## Crystals of space group Immm that contain selenium: lattice parameter a, formation energy and lattice parameter b

For 10 crystals of space group Immm that contain selenium, the lattice parameter a, formation energy and lattice parameter b were calculated with PET-OMAD-S, using UPET 0.3.1, and the results are collected in the following table.

\begin{tabular}{lrrr}
\hline
crystal & a (Å) & formation energy (eV/atom) & b (Å) \\
\hline
Ge3TeSe2 & 4.0051 & -0.175 & 5.700 \\
HgPb2TeSe2 & 4.3231 & -0.328 & 5.999 \\
Sn3TeSe2 & 4.2753 & -0.382 & 6.088 \\
Pb3TeSe2 & 4.3846 & -0.465 & 6.246 \\
Rb6TeSe2 & 5.7366 & -1.026 & 8.136 \\
Mg5Se4S & 3.8124 & -1.305 & 5.398 \\
LaY2Se3 & 4.0127 & -1.853 & 5.822 \\
La2YSe3 & 4.1137 & -1.859 & 5.923 \\
Ba5Se4S & 4.6054 & -2.043 & 6.522 \\
Ca5Se4S & 4.1116 & -2.081 & 5.824 \\
\hline
\end{tabular}

The lattice parameter a ranges from 3.8124 Å for Mg5Se4S to 5.7366 Å for Rb6TeSe2. The table shows a broad tendency for the lattice parameter a to follow the lattice parameter b: where the lattice parameter b is larger, the lattice parameter a is usually larger too. One departure concerns Sn3TeSe2 and HgPb2TeSe2. With a lattice parameter b of 6.088 Å, Sn3TeSe2 exceeds HgPb2TeSe2 (5.999 Å), while its lattice parameter a, at 4.2753 Å, is smaller than that of HgPb2TeSe2, at 4.3231 Å. In the series Ge3TeSe2 4.0051 Å, Sn3TeSe2 4.2753 Å, Pb3TeSe2 4.3846 Å, a single element is replaced by the next one down its group, and the lattice parameter a rises at each step.